**Point defects in crystals that contain ruthenium: change in volume per atom, substitution energy and distance to the site's neighbours**

The table holds 11 point defects in crystals that contain ruthenium with their change in volume per atom, substitution energy and distance to the site's neighbours, all calculated with PET-OMat-S using UPET.

```
crystal        crystal structure                                                               defect  change in volume (%)  substitution energy (eV)  mean distance to neighbours (Å)
Hf3Ru2                    P6_3/m                                           Fe-doped, cell of 30 atoms                  -1.2                      -0.2                            2.224
RuMo                     WC type                                           Cr-doped, cell of 36 atoms                  -0.7                       0.1                            2.710
Ru                           fcc                                           Ni-doped, cell of 27 atoms                  -0.7                       0.2                            2.697
PtRu                      P4/mmm  Ag-doped, −1.6% biaxial strain in the (001) plane, cell of 32 atoms                   0.7                       0.3                            2.784
IrRu5                        R32                                           Pt-doped, cell of 24 atoms                   0.3                       0.3                            2.715
MnRu2Sb                  Heusler                                           Cr-doped, cell of 32 atoms                   0.0                       0.5                            2.684
TiAlRu2                  Heusler                                           Ga-doped, cell of 32 atoms                   0.1                       0.6                            2.647
RuS2                        Pa-3                                           As-doped, cell of 24 atoms                   1.4                       0.7                            2.394
Ti2Al2RhIrRu2               I4mm                                           Ni-doped, cell of 32 atoms                  -0.5                       1.0                            2.805
Ti2RuRe                  Heusler                                            W-doped, cell of 32 atoms                   0.3                       1.2                            2.708
TaAlRu2                   P4/mmm                                           Sn-doped, cell of 32 atoms                   1.4                       1.7                            2.723
```

- Where the substitution energy is higher, the change in volume per atom is usually larger too. The rule is not strict.
- Ni-doped Ti2Al2RhIrRu2 and Ag-doped PtRu do not fit the trend: substitution energy 1.0 eV against 0.3 eV, yet change in volume per atom -0.5 % against 0.7 %, so the change in volume per atom of Ni-doped Ti2Al2RhIrRu2 is smaller.
- Taking only the 3 crystals that contain aluminium, I get a mean substitution energy of 1.1 eV. The others give 0.4 eV.
- Of all rows, Sn-doped TaAlRu2 shows the highest substitution energy, at 1.7 eV. The lowest substitution energy belongs to Fe-doped Hf3Ru2, at -0.2 eV.

These are neutral defects, and their energies assume atoms are exchanged with the pure elements.